Point defects in crystals that contain oxygen and their maximum shift of a host atom, gap between filled and empty levels, outward shift of the neighbours and maximum atomic spin moment

We calculated the maximum shift of a host atom, gap between filled and empty levels, outward shift of the neighbours and maximum atomic spin moment of 12 point defects in crystals that contain oxygen with PBEsol, using VASP 6.6.1, and collected the results in the table.

```
crystal       crystal structure                                                               defect  max. shift of a host atom (Å)  gap between filled and empty levels (eV)  mean outward shift of neighbours (Å)  max. spin moment of an atom (μB)
MnO                        R-3m                                          O vacancy, cell of 27 atoms                            0.1                                       0.4                                 -0.11                               4.3
Sr5CdO6                    Pmmm                           Sr vacancy (site 1 of 3), cell of 23 atoms                            0.2                                       0.0                                  0.15                               0.2
Ba2SrHf3O9                 Cmmm                           Hf vacancy (site 1 of 2), cell of 29 atoms                            0.3                                       0.0                                  0.08                               0.4
SnO2                   P4_2/mnm  Sn vacancy, +2% biaxial strain in the (001) plane, cell of 23 atoms                            0.1                                       0.0                                  0.11                               0.5
MgVCrO4                    Imma                                   Cr-on-V antisite, cell of 28 atoms                            0.0                                       0.0                                 -0.02                               2.7
CaSO4                      Cmcm                                          S vacancy, cell of 35 atoms                            0.2                                       1.4                                 -0.22                               1.2
AlFeAs2O6                   R3m                                  As-on-Fe antisite, cell of 40 atoms                            0.1                                       0.2                                  0.04                               4.0
Mg3ZnO4                    C2/m                                         Zn vacancy, cell of 31 atoms                            0.1                                       0.0                                  0.12                               0.1
MgZnO2                      R3m                                         Mg vacancy, cell of 27 atoms                            0.2                                       0.0                                  0.21                               0.3
CrGaO3                      R32                                  Ga-on-Cr antisite, cell of 40 atoms                            0.0                                       1.6                                  0.01                               2.7
CsRbSn2Pb2O7                 P3                           Sn vacancy (site 1 of 2), cell of 25 atoms                            0.4                                       0.0                                  0.31                               0.9
RbMgBO3                P6_3/mmc                                         Mg vacancy, cell of 35 atoms                            0.6                                       0.0                                  0.50                               0.1
```

The Mg vacancy in RbMgBO3 has the largest outward shift of the neighbours, 0.50 Å, and the S vacancy in CaSO4 the smallest, -0.22 Å. Compare the outward shift of the neighbours and maximum atomic spin moment columns: a larger outward shift of the neighbours tends to go with a smaller maximum atomic spin moment. Not every pair follows this. For the As-on-Fe antisite in AlFeAs2O6 and the S vacancy in CaSO4 the outward shift of the neighbours is 0.04 Å and -0.22 Å, and the maximum atomic spin moment is 4.0 μB and 1.2 μB, so the As-on-Fe antisite in AlFeAs2O6 has the larger outward shift of the neighbours but the larger maximum atomic spin moment. Take one more pair, the Sn vacancy in CsRbSn2Pb2O7 and the Zn vacancy in Mg3ZnO4. The outward shift of the neighbours is 0.31 Å for the Sn vacancy in CsRbSn2Pb2O7 and 0.12 Å for the Zn vacancy in Mg3ZnO4, so the Sn vacancy in CsRbSn2Pb2O7 has the larger outward shift of the neighbours. Still, the maximum atomic spin moment of the Sn vacancy in CsRbSn2Pb2O7 (0.9 μB) is larger than that of the Zn vacancy in Mg3ZnO4 (0.1 μB).